Sheets that contain tellurium: density of states near the Fermi level and layer spacing

This table holds calculated density of states near the Fermi level and layer spacing for 8 sheets that contain tellurium. The method was LDA, run in GPAW 26.7.0.

| crystal | form | DOS within 0.2 eV of the Fermi level (states/eV per atom) | layer spacing (Å) |
|---|---|---|---|
| Ni2TeSe | 3 layers | 0.959 | 5.47 |
| TaTeS | 3 layers | 0.738 | 6.39 |
| CoTe2 | parallel, Te over a deeper Te | 0.529 | 5.39 |
| ZrTe2 | 3 layers | 0.332 | 6.49 |
| HfTe2 | 2 layers | 0.288 | 6.53 |
| B2TeC | parallel, B over Te | 0.270 | 6.14 |
| HfTeS | turned 180°, Te over Te | 0.267 | 6.27 |
| HfTeSe | 3 layers | 0.248 | 6.31 |

The layer spacing ranges from 5.39 Å for CoTe2 to 6.53 Å for HfTe2. These crystals show no clear relation between density of states near the Fermi level and layer spacing.